The table lists distance to the site's neighbours and change in volume per atom for 12 point defects in crystals that contain selenium, calculated with PET-MAD-S 1.6+D3(BJ) in UPET 0.3.1.

```
crystal     crystal structure                                                            defect  mean distance to neighbours (Å)  change in volume (%)
Sb2TeSe2                 R-3m                                                            25% Mg                           2.9389                 -4.55
HfSe2               CdI2 type                     25% P, −1% biaxial strain in the (0001) plane                           2.5737                 -2.52
ZrSe3                  P2_1/m                                        Al-doped, cell of 32 atoms                           2.3790                 -1.89
BiSbTe2Se                 R3m                                                            25% As                           2.9831                 -1.28
GaIn7Se8                   Pm                                                           12.5% P                           2.5101                 -1.15
Zr2TiSe3S3               P3m1                                        Sc-doped, cell of 36 atoms                           2.6090                 -0.59
GeSeS                    P3m1                                         P-doped, cell of 27 atoms                           2.3813                 -0.55
Ga4SeS3                  P3m1                                                            25% Zn                           2.2986                 -0.29
Sb2Se3                   Pnma                                        Cl-doped, cell of 40 atoms                           2.9055                  0.02
Ga3InSe3S                P3m1                                                          16.7% Hg                           2.6692                  0.87
ZnSe                    I-4m2  I-doped, −1% biaxial strain in the (001) plane, cell of 32 atoms                           2.7483                  1.40
Ga3InSe2S2               P3m1                                                            25% Sb                           2.6714                  3.49
```

Ga3InSe2S2 with 25% Sb tops the table in change in volume per atom with 3.49 %, while Sb2TeSe2 with 25% Mg comes last with -4.55 %. We see no clear relation between the change in volume per atom and the distance to the site's neighbours here. Averaged over the 3 crystals that contain indium, the change in volume per atom is 1.07 %, against -1.14 % for the rest.